**The volume per atom, shear modulus and formation energy of crystals of space group R3**

Calculations with PET-OMAD-S in UPET supplied the volume per atom, shear modulus and formation energy for the 8 crystals of space group R3 listed here.

| crystal | volume per atom (Å³) | shear modulus (GPa) | formation energy (eV/atom) |
|---|---|---|---|
| Si3Ge3N8 | 10.4 | 116 | −0.65 |
| Ru4Si3Ge | 13.2 | 86 | −0.61 |
| Ru4Si3Sn | 13.9 | 87 | −0.48 |
| Ru4Si3Pb | 14.4 | 76 | −0.26 |
| Nb3V3GaGe | 14.9 | 56 | −0.24 |
| Zr6PC2N | 15.9 | 87 | −1.04 |
| Pd4Se5S3 | 18.4 | 18 | −0.29 |
| Pd4Te5Se3 | 22.1 | 24 | −0.29 |

The highest formation energy in the table belongs to Nb3V3GaGe (−0.24 eV/atom), the lowest to Zr6PC2N (−1.04 eV/atom). The table points to an inverse tendency: the shear modulus mostly declines as the formation energy grows. The tendency does not hold everywhere. For Nb3V3GaGe, the formation energy is −0.24 eV/atom, above the −0.29 eV/atom of Pd4Se5S3, but the shear modulus of Nb3V3GaGe, 56 GPa, is higher than that of Pd4Se5S3, 18 GPa.